**Mean nearest-neighbour distance, transverse speed of sound and phonon-limited resistivity at 300 K of crystals that contain calcium**

For 6 crystals that contain calcium we calculated the mean nearest-neighbour distance, transverse speed of sound and phonon-limited resistivity at 300 K with PBEsol in the unnamed plane-wave code, and the table collects those values.

```json
[
  {"crystal": "CaCd", "structure": "CsCl type", "mean nearest-neighbour distance (Å)": 3.265, "transverse speed of sound (km/s)": 2.09, "resistivity from phonons at 300 K (μΩ cm)": 11.0},
  {"crystal": "CaLi", "structure": "CsCl type", "mean nearest-neighbour distance (Å)": 3.412, "transverse speed of sound (km/s)": 2.66, "resistivity from phonons at 300 K (μΩ cm)": 6.9},
  {"crystal": "CaCuO2", "structure": "P4/mmm", "mean nearest-neighbour distance (Å)": 2.050, "transverse speed of sound (km/s)": 3.81, "resistivity from phonons at 300 K (μΩ cm)": 6.3},
  {"crystal": "CaPd5", "structure": "P6/mmm", "mean nearest-neighbour distance (Å)": 2.709, "transverse speed of sound (km/s)": 2.59, "resistivity from phonons at 300 K (μΩ cm)": 17.3},
  {"crystal": "CaZn3Ga", "structure": "I4mm", "mean nearest-neighbour distance (Å)": 2.621, "transverse speed of sound (km/s)": 2.22, "resistivity from phonons at 300 K (μΩ cm)": 12.2},
  {"crystal": "Ca3GeN", "structure": "Pm-3m", "mean nearest-neighbour distance (Å)": 2.575, "transverse speed of sound (km/s)": 3.57, "resistivity from phonons at 300 K (μΩ cm)": 69.2}
]
```

For phonon-limited resistivity at 300 K and transverse speed of sound, there's no clear pattern across the table.